The density of states near the Fermi level, formation energy and mean nearest-neighbour distance of crystals that contain platinum

Calculations with r2SCAN in the unnamed code gave the density of states near the Fermi level, formation energy and mean nearest-neighbour distance of 12 crystals that contain platinum, which are collected in the table below.

| crystal | DOS within 0.2 eV of the Fermi level (states/eV per atom) | formation energy (eV/atom) | mean nearest-neighbour distance (Å) |
|---|---|---|---|
| PtRhIr2 (I4/mmm) | 1.24 | 0.0490 | 2.72 |
| V2Zn5Pt (C222) | 0.58 | -0.1246 | 2.65 |
| YPtSn (half-Heusler) | 0.96 | -1.1411 | 2.87 |
| ScInPdPt (F-43m) | 0.45 | -0.9897 | 2.83 |
| NiPtGe (P4/nmm) | 0.15 | -0.3707 | 2.39 |
| NiPtW2 (Pmmm) | 0.74 | -0.0323 | 2.61 |
| NbAl5Pt2 (I4/mmm) | 0.39 | -0.6892 | 2.59 |
| Fe2PtSn (F-43m) | 0.40 | -0.1156 | 2.69 |
| MgPt2W (P4/mmm) | 0.48 | -0.5177 | 2.77 |
| Cu2AgPt (P4mm) | 0.32 | -0.0253 | 2.55 |
| PdPtSi (P-62m) | 0.18 | -0.7384 | 2.44 |
| PtRu5 (P-6m2) | 0.90 | 0.0076 | 2.62 |

The highest density of states near the Fermi level in the table was that of PtRhIr2 (1.24 states/eV per atom), and the lowest was that of NiPtGe (0.15 states/eV per atom). A larger mean nearest-neighbour distance was usually found in the crystals whose density of states near the Fermi level was higher. Compared with ScInPdPt, PtRu5 had a higher density of states near the Fermi level, 0.90 states/eV per atom against 0.45 states/eV per atom, and yet a smaller mean nearest-neighbour distance, 2.62 Å against 2.83 Å, contrary to the tendency.